## Survey of mean nearest-neighbour distance and effective electron mass in crystals of space group Cm that contain nitrogen

This table brings together the mean nearest-neighbour distance and effective electron mass of 7 crystals of space group Cm that contain nitrogen. The numbers come from calculations with LDA in SIESTA. The mean atomic mass listed for each crystal is fixed by its formula and is not an outcome of the calculations.

| crystal | mean atomic mass (u) | mean nearest-neighbour distance (Å) | electron mass (mₑ) |
|---|---|---|---|
| Y3Sc2Al3N8 | 34 | 2.010 | 0.668 |
| Al3Ga2InN6 | 35 | 1.906 | 0.239 |
| Y3Sc2In3N8 | 51 | 2.292 | 0.361 |
| NaLiSi2Ge2N6 | 26 | 1.813 | 0.387 |
| AlGa3B2N6 | 28 | 1.650 | 0.400 |
| Y3Sc2Ga3N8 | 42 | 2.039 | 0.872 |
| YAl2GaN4 | 34 | 1.928 | 0.258 |

As a rule, though not without exceptions, a crystal with a larger mean nearest-neighbour distance in this table also has a higher mean atomic mass. An exception to this trend shows up with Y3Sc2Al3N8 and Al3Ga2InN6. Although Y3Sc2Al3N8 has the larger mean nearest-neighbour distance of the two (2.010 Å against 1.906 Å), its mean atomic mass is lower, at 34 u against 35 u.